The table below gives the density and volume per atom of 6 crystals of two elements, calculated with PBEsol+rVV10 in VASP. The mean atomic mass in the table is not a result of the calculations. It follows directly from the formula.

| crystal | structure | mean atomic mass (u) | density (g/cm³) | volume per atom (Å³) |
|---|---|---|---|---|
| CaCl2 | rutile | 37 | 2.2 | 27.59 |
| LaP | rock salt | 85 | 5.3 | 26.58 |
| SnS | CsCl type | 75 | 5.9 | 21.09 |
| Cu2O | Pn-3m | 48 | 6.3 | 12.56 |
| TaS2 | CdI2 type | 82 | 7.3 | 18.47 |
| Ni2Si | P6_3/mmc | 48 | 7.6 | 10.59 |

The volume per atom is largest for CaCl2 and smallest for Ni2Si, at 27.59 Å³ and 10.59 Å³. The volume per atom and the density tend to move in opposite directions: crystals with a larger volume per atom mostly show a lower density. This does not hold for TaS2 and Cu2O. The volume per atom of TaS2 is larger, at 18.47 Å³ against 12.56 Å³, but its density is higher, at 7.3 g/cm³ against 6.3 g/cm³. TaS2 is denser than Cu2O even though it has the larger volume per atom. The reason is that its atoms are heavier on average, 82 u against 48 u, and density is the mean atomic mass divided by the volume per atom.